**Calculated mean nearest-neighbour distance, maximum atomic spin moment and formation energy of crystals that contain platinum**

Listed: mean nearest-neighbour distance, maximum atomic spin moment and formation energy of 11 crystals that contain platinum, computed with LDA in VASP.

```
crystal     structure  mean nearest-neighbour distance (Å)  max. spin moment of an atom (μB)  formation energy (eV/atom)
Mn2FePt3         Cmmm                                2.614                               2.5                       −0.09
Fe7Pt           Im-3m                                2.453                               2.3                        0.05
Fe3CoPt8         P2/m                                2.625                               2.9                       −0.13
Fe3CoNiPt        P3m1                                2.364                               2.5                       −0.01
FeCoNi3Pt3      P-4m2                                2.535                               2.8                       −0.06
Fe2Co9Pt       P4/mmm                                2.425                               2.1                        0.02
MnPt2Se3        P-3m1                                2.487                               3.9                       −0.15
Fe4CoNiPt2        R3m                                2.373                               2.8                        0.07
FeCoNiPt         P2/m                                2.519                               2.7                       −0.02
Fe3Ni4Pt       I4/mmm                                2.458                               2.7                       −0.06
Ni2Pt            Cmcm                                2.502                               0.6                       −0.06
```

Of all entries, Fe4CoNiPt2 has the highest formation energy (0.07 eV/atom) and MnPt2Se3 the lowest (−0.15 eV/atom). A tendency is seen: as the formation energy rises, the mean nearest-neighbour distance mostly falls. The trend is not followed by FeCoNi3Pt3 and MnPt2Se3. The formation energy of FeCoNi3Pt3 is higher (−0.06 eV/atom, against −0.15 eV/atom for MnPt2Se3), while the mean nearest-neighbour distance of FeCoNi3Pt3, at 2.535 Å, is larger than the 2.487 Å of MnPt2Se3.

Calculations of this kind do not show whether all of these crystals can be made. Some exist only on paper.